### Ionisation energy, electron affinity and band gap of films with (100) faces

VASP was used to calculate ionisation energy, electron affinity and band gap at the HSE06 level for 19 films with (100) faces, and the table reports the values obtained. Structural relaxation was performed separately, with PBE.

| crystal | crystal structure | film | ionisation energy (eV) | electron affinity (eV) | band gap (eV) |
|---|---|---|---|---|---|
| MgZnF4(100) | P-42_1m | 9.5 Å | 10.62 | 3.783 | 6.83 |
| GeSnO4(100) | P-42_1m | 9.3 Å | 9.27 | 6.183 | 3.08 |
| SnO2(100) | rutile | 12.1 Å | 9.15 | 6.423 | 2.73 |
| SnSiO4(100) | I-4 | 5.3 Å | 8.98 | 4.790 | 4.19 |
| TiO2(100) | – | 9 Å, O at the surface | 8.72 | 4.814 | 3.91 |
| Cs2CdCl4(100) | I4/mmm | 10.8 Å | 6.82 | 2.389 | 4.43 |
| SrZrO3(100) | Pnma | 8.8 Å | 6.78 | 1.750 | 5.03 |
| Si3Se2O4(100) | – | 8 Å, Se at the surface | 6.53 | 1.921 | 4.61 |
| ZrO2(100) | P4_2/nmc | 9.1 Å | 6.02 | 1.714 | 4.30 |
| Al2InAs2P(100) | Imm2 | 6.1 Å | 5.73 | 4.684 | 1.05 |
| ZnHg2Te3(100) | Imm2 | 9.1 Å | 5.53 | 4.023 | 1.51 |
| BaHCl(100) | P4/nmm | 11.1 Å | 5.50 | 1.055 | 4.45 |
| CaLaAlO4(100) | I4mm | 9.3 Å | 5.40 | 1.565 | 3.83 |
| Al4InSb5(100) | Imm2 | 8.9 Å | 5.25 | 3.845 | 1.41 |
| GaIn2Sb3(100) | I-4m2 | 4.6 Å | 5.19 | 3.848 | 1.34 |
| Sc2GeTe4(100) | I-4m2 | 8.9 Å | 5.07 | 3.895 | 1.17 |
| Pb5Te2Se3(100) | C2/m | 19.4 Å | 5.03 | 3.997 | 1.03 |
| Si3Ge2Sn(100) | Imm2 | 6.1 Å, H-capped | 5.02 | 3.231 | 1.79 |
| Sc2GeTe2Se2(100) | Imm2 | 8.5 Å | 4.89 | 3.767 | 1.12 |

In general, where the ionisation energy is higher, the band gap is larger too. Compare SnO2(100) (ionisation energy 9.15 eV, band gap 2.73 eV) with BaHCl(100) (ionisation energy 5.50 eV, band gap 4.45 eV). Here the crystal with the higher ionisation energy has the smaller band gap.

A close match in ionisation energy between ZnHg2Te3(100) and BaHCl(100) (5.53 eV, 5.50 eV) is accompanied by a clear difference in band gap (1.51 eV, 4.45 eV). Band gap ranges from 1.03 eV for Pb5Te2Se3(100) to 6.83 eV for MgZnF4(100).